This table gives calculated density and elastic constant C11 for 17 crystals of four elements. The method is MACE-MPA-0, and the program is MACE.

\begin{tabular}{lrrr}
\hline
crystal & structure & density (g/cm³) & C11 (GPa) \\
\hline
ZrHf3Nb2N6 & P-3m1 & 10.734 & 426.30 \\
InAuPdSn & P3m1 & 10.133 & 89.93 \\
La2ZnGaNi8 & P-6m2 & 8.144 & 178.79 \\
Zr2AuBiO6 & P4/mmm & 7.964 & 262.96 \\
Hf2Ti3CrN6 & P-6 & 7.923 & 332.99 \\
SrHfNi2Sb2 & R3m & 7.662 & 136.68 \\
YNbNi2Sn2 & R3m & 7.509 & 200.02 \\
ScRu2BiO6 & R3 & 7.437 & 221.68 \\
BaSr2Ru3O9 & P4/mmm & 6.532 & 229.90 \\
HfCdAs2O8 & I-4m2 & 6.198 & 204.42 \\
HfNbAl4C5 & R3m & 5.662 & 390.88 \\
Cd6TeSe4S & P3m1 & 5.190 & 57.55 \\
Sc4CuAg3O8 & R-3m & 5.147 & 187.93 \\
Sc3GaCu4O8 & P-3m1 & 4.774 & 200.61 \\
Al3Ga2BN6 & P3m1 & 4.261 & 202.65 \\
Mg2CdAsP & P-4m2 & 4.199 & 98.25 \\
FeNiC2O6 & R-3 & 4.020 & 230.80 \\
\hline
\end{tabular}

Sorting by elastic constant C11 leaves the density without a recognisable pattern.